Calculations with PBE+U in VASP 6.6.1 gave the formation energy and net spin moment per atom for 12 crystals that contain titanium, which are tabulated below. Whether every crystal considered here can be synthesised was not addressed by these calculations, and some of them are known only in theory.

```
crystal               formation energy (eV/atom)  net moment per atom (μB)
LiTi2Cr6O13 (R-3)                          -2.54                     0.864
RbTiMnF7 (Cmcm)                            -3.40                     0.500
NaTi2Ni6O13 (R-3)                          -1.72                     0.318
K2Ti2MnO7 (P2_12_12)                       -2.67                     0.250
Li4TiV3O10 (P-4m2)                         -2.64                     0.167
MgTi2Ni2O8 (Cmce)                          -2.38                     0.154
Ti4FeBi6O18 (Fmm2)                         -2.39                     0.138
K2Ti6V2O17 (C2/m)                          -3.15                     0.074
Ba3Ti4Mn2O15 (C2/m)                        -3.07                     0.000
Y4TiFe2O10 (I4/mmm)                        -2.94                     0.000
Ca2TiCrO6 (I4/mmm)                         -3.04                     0.000
TiZnCoO4 (P4_122)                          -2.40                     0.000
```

The net spin moment per atom and the formation energy did not follow each other in any evident way.